Crystals of space group Pm-3m, computed elastic constant C11, density and elastic constant C44

Calculations with LDA in GPAW 26.7.0 gave elastic constant C11, density and elastic constant C44 for 8 crystals of space group Pm-3m. The results are listed below.

| crystal | C11 (GPa) | density (g/cm³) | C44 (GPa) |
|---|---|---|---|
| Ca3BiN | 140 | 5.2 | 53.88 |
| Ca3SbN | 149 | 4.0 | 54.57 |
| Ca3AsN | 167 | 3.4 | 51.94 |
| Ca3PN | 176 | 2.8 | 51.05 |
| Mg3CdO4 | 282 | 5.1 | 103.69 |
| CaB6 | 462 | 2.5 | 40.79 |
| LaB6 | 513 | 4.9 | 100.08 |
| CeB6 | 524 | 5.1 | 78.60 |

The elastic constant C44 is highest for Mg3CdO4 (103.69 GPa) and lowest for CaB6 (40.79 GPa). Crystals with a higher density mostly have a higher elastic constant C44 as well. Ca3BiN does not follow this. Its density is higher than that of LaB6, 5.2 g/cm³ against 4.9 g/cm³. Yet its elastic constant C44 is lower: 53.88 GPa against 100.08 GPa. Of the crystals in the table, 5 contain calcium. Mean elastic constant C44 of this group: 50.45 GPa. Mean elastic constant C44 of the others: 94.12 GPa. The series Ca3PN 51.05 GPa, Ca3AsN 51.94 GPa, Ca3SbN 54.57 GPa, Ca3BiN 53.88 GPa replaces one element by the next one down its group. The elastic constant C44 neither rises nor falls all the way.